The table lists the density of states near the Fermi level and surface energy of 9 films with (010) faces, calculated with PBEsol in CP2K.

```
crystal        crystal structure    film  DOS within 0.2 eV of the Fermi level (states/eV per atom)  surface energy (J/m²)
Zr3MoC4(010)                C2/m   8.1 Å                                                       0.33                   3.10
ZrTi2N3(010)                Immm   4.4 Å                                                       0.49                   1.57
HfNi(010)                   Cmcm  14.6 Å                                                       0.73                   1.94
BaAl2In2(010)               Imm2   4.7 Å                                                       0.83                   0.75
Ta2AsP(010)                 Imm2   5.1 Å                                                       0.93                   2.90
HfTiSi2(010)              Pmc2_1   5.1 Å                                                       1.05                   2.61
Ti2SiGe(010)               P-6m2   7.0 Å                                                       1.06                   1.82
TiTaMo2(010)                Imm2   6.7 Å                                                       1.21                   2.88
HfTa3(010)                  Cmmm   4.7 Å                                                       1.74                   2.42
```

A plot of the density of states near the Fermi level against the surface energy would show no clear trend for this set. In this set, BaAl2In2(010) has the lowest surface energy, 0.75 J/m², and Zr3MoC4(010) the highest, 3.10 J/m².